### Comparison of crystals of space group Immm that contain sulfur by mean nearest-neighbour distance and lattice parameter b

We calculate mean nearest-neighbour distance and lattice parameter b for 16 crystals of space group Immm that contain sulfur with PET-MAD-S 1.6, using UPET, and list them below. The calculations do not produce the mean atomic mass. The formula determines it.

| crystal | mean nearest-neighbour distance (Å) | b (Å) | mean atomic mass (u) |
|---|---|---|---|
| Ge5SeS4 | 2.7115 | 5.4715 | 57.0 |
| Ge2SnS3 | 2.7135 | 5.5723 | 60.0 |
| Cd5SeS4 | 2.7139 | 5.5025 | 76.9 |
| GaIn2S3 | 2.7318 | 5.5666 | 65.9 |
| Ge3Se2S | 2.7593 | 5.5728 | 68.0 |
| Y3SeS2 | 2.7658 | 5.6109 | 68.3 |
| Cd7Se5S2 | 2.7736 | 5.6193 | 89.0 |
| Rb2PtS2 | 2.7843 | 7.2928 | 86.0 |
| Cd5Se4S | 2.7915 | 5.6379 | 91.0 |
| CdPb2S3 | 2.8041 | 5.8959 | 103.8 |
| MgPb2SeS2 | 2.8136 | 5.8574 | 97.0 |
| Sn5SeS4 | 2.9110 | 5.8725 | 80.1 |
| SnPb2S3 | 2.9462 | 5.9346 | 104.9 |
| Pb5Se2S3 | 2.9991 | 6.0675 | 129.0 |
| Pb7Se5S2 | 3.0379 | 6.1299 | 136.4 |
| Ba2SrS3 | 3.1061 | 6.3117 | 76.4 |

Sorting by lattice parameter b roughly sorts by mean nearest-neighbour distance too: the larger the lattice parameter b, the larger the mean nearest-neighbour distance, on the whole. Not every pair follows the rule. The lattice parameter b of Rb2PtS2 is larger than that of Sn5SeS4, 7.2928 Å against 5.8725 Å, yet its mean nearest-neighbour distance, 2.7843 Å, is smaller than that of Sn5SeS4, 2.9110 Å. Of all entries, Rb2PtS2 has the largest lattice parameter b, 7.2928 Å, and Ge5SeS4 the smallest, 5.4715 Å. Of the crystals listed, 3 contain germanium. Their mean lattice parameter b is 5.5389 Å, that of the others 5.9461 Å.